The table lists the band gap on the k-point mesh and maximum atomic spin moment of 15 crystals that contain cobalt, calculated with r2SCAN in VASP. These calculations use structures that had already been relaxed with PBE+U. Gaps under 0.1 eV are given as zero. Note on the mass column: these values follow from the formulas and are not calculated results.

\begin{tabular}{lrrr}
\hline
crystal & gap on the k-point mesh (eV) & max. spin moment of an atom (μB) & mean atomic mass (u) \\
\hline
K3NaCo2F8 (P-3m1) & 2.2 & 2.7 & 29.30 \\
NaCoF3 (Pnma) & 1.9 & 2.7 & 27.78 \\
Sr2CoB6O12 (R-3) & 1.9 & 2.7 & 23.38 \\
CoNiF4 (I4/mcm) & 1.7 & 2.8 & 32.27 \\
NaSrCo2F7 (Imma) & 1.7 & 2.8 & 32.86 \\
Na2CrCoF7 (C2/m) & 1.6 & 2.9 & 26.35 \\
KCoW2O8 (C2/m) & 1.0 & 3.1 & 49.48 \\
La4ZnCoO8 (Cmmm) & 0.9 & 2.6 & 57.71 \\
ZrCo2O5 (Cmcm) & 0.4 & 3.0 & 36.14 \\
Na2Zn2Co4O7 (P4\_2nm) & 0.3 & 2.5 & 34.96 \\
Nb2Cr2Co2O9 (Cc) & 0.1 & 3.6 & 36.78 \\
La3Co2O7 (Cmcm) & 0.0 & 2.3 & 53.88 \\
SrCo7O9 (P4/mmm) & 0.0 & 2.4 & 37.89 \\
Ba2CrCo2F12 (P-1) & 0.0 & 3.0 & 39.56 \\
Sr2Tl2CoO6 (Cmce) & 0.0 & 2.5 & 67.18 \\
\hline
\end{tabular}

A mean band gap on the k-point mesh of 0.5 eV is found for the 9 crystals that contain oxygen, against 1.5 eV for the remaining ones. The band gap on the k-point mesh mostly runs against the mean atomic mass: crystals with a higher mean atomic mass generally show a smaller band gap on the k-point mesh. The trend does not hold for La4ZnCoO8 and SrCo7O9. Although La4ZnCoO8 has the higher mean atomic mass, 57.71 u compared with 37.89 u, its band gap on the k-point mesh of 0.9 eV is larger than that of SrCo7O9, 0.0 eV.